Calculated values of effective electron mass and shear modulus across crystals that contain lead

What follows is a table of effective electron mass and shear modulus for 20 crystals that contain lead, computed with GPAW 26.7.0 at the PBEsol level. The mean atomic mass in the table is not a result of the calculations but follows directly from the chemical formula.

| crystal | structure | mean atomic mass (u) | electron mass (mₑ) | shear modulus (GPa) |
|---|---|---|---|---|
| MgAl4PbO8 | F-43m | 33.39 | 1.832 | 46 |
| SrMo2PbO8 | I-4 | 51.23 | 1.607 | 30 |
| CaPbO2 | P-6m2 | 69.82 | 1.016 | 33 |
| BaHf2PbO6 | Pmm2 | 79.75 | 0.955 | 83 |
| BaZr2PbO6 | P4/mmm | 62.30 | 0.887 | 87 |
| Ba2TiPbO6 | P4mm | 62.57 | 0.440 | 76 |
| Cs2CdPbCl6 | Fm-3m | 79.81 | 0.331 | 11 |
| HfPbO3 | cubic perovskite | 86.74 | 0.263 | 91 |
| PbZrO3 | cubic perovskite | 69.28 | 0.262 | 83 |
| CsPbCl3 | cubic perovskite | 89.29 | 0.244 | 10 |
| KPbCl3 | cubic perovskite | 70.53 | 0.242 | 9 |
| Ba3PbS4 | Pm-3m | 93.43 | 0.210 | 26 |
| Cs2CdPbI6 | Fm-3m | 134.68 | 0.202 | 8 |
| CsPbBr2Cl | P4/mmm | 107.07 | 0.192 | 9 |
| KPbBr3 | cubic perovskite | 97.20 | 0.185 | 8 |
| RbPbBr3 | cubic perovskite | 106.48 | 0.184 | 8 |
| SiPbC2 | P3m1 | 64.83 | 0.120 | 93 |
| Rb2SnPbI6 | P4/mmm | 125.82 | 0.101 | 7 |
| Cs2SnPbI6 | P4/mmm | 135.31 | 0.096 | 8 |
| GePbC2 | P-4m2 | 75.96 | 0.066 | 93 |

The shear moduli and mean atomic masses in the table broadly move in opposite directions, so that a crystal with a higher shear modulus usually has a lower mean atomic mass. Set against SrMo2PbO8, HfPbO3 breaks the pattern: with 91 GPa its shear modulus is higher than the 30 GPa of SrMo2PbO8, but with 86.74 u its mean atomic mass is higher than the 51.23 u of SrMo2PbO8. Averaged over the 5 crystals that contain caesium, the shear modulus is 9 GPa. For the remaining crystals the mean is 52 GPa.